For 14 crystals of three elements, the mean nearest-neighbour distance and density were calculated with HSEsol+SOC. The calculations were run in the unnamed code, and the results are collected in the table. The mean atomic mass is derived from the formula of each crystal rather than calculated.

\begin{tabular}{lrrr}
\hline
crystal & mean nearest-neighbour distance (Å) & density (g/cm³) & mean atomic mass (u) \\
\hline
ScHfSn (P4/nmm) & 2.9791 & 8.328 & 114 \\
ScHfSb (P4/nmm) & 2.9227 & 8.608 & 115 \\
Ta2Al3Ir (P6\_3/mmc) & 2.6153 & 11.759 & 106 \\
Ni2CuSn (Pmmm) & 2.5799 & 9.854 & 75 \\
Ta2Al3Ni (P6\_3/mmc) & 2.5587 & 9.694 & 84 \\
Al2CuRu3 (P4/mmm) & 2.5431 & 9.155 & 70 \\
Ba4CaO5 (I4/m) & 2.5394 & 5.832 & 67 \\
NaInS2 (I-42d) & 2.5243 & 3.232 & 50 \\
Al2Ni3Cu (P4/mmm) & 2.4276 & 7.249 & 49 \\
ZnGeP2 (I-42d) & 2.3258 & 4.236 & 50 \\
ZrTaN2 (Pmma) & 2.2195 & 11.420 & 75 \\
TaNbN2 (Pmma) & 2.1831 & 12.173 & 75 \\
Ge5SnN8 (Pm) & 1.8345 & 5.534 & 42 \\
Si5SnN8 (Pm) & 1.7402 & 3.956 & 27 \\
\hline
\end{tabular}

When the crystals are compared by mean nearest-neighbour distance, those with the larger values are mostly found to have a higher mean atomic mass too. An exception is found for NaInS2 and TaNbN2: the mean nearest-neighbour distance of NaInS2 is larger (2.5243 Å against 2.1831 Å), yet its mean atomic mass is lower (50 u against 75 u).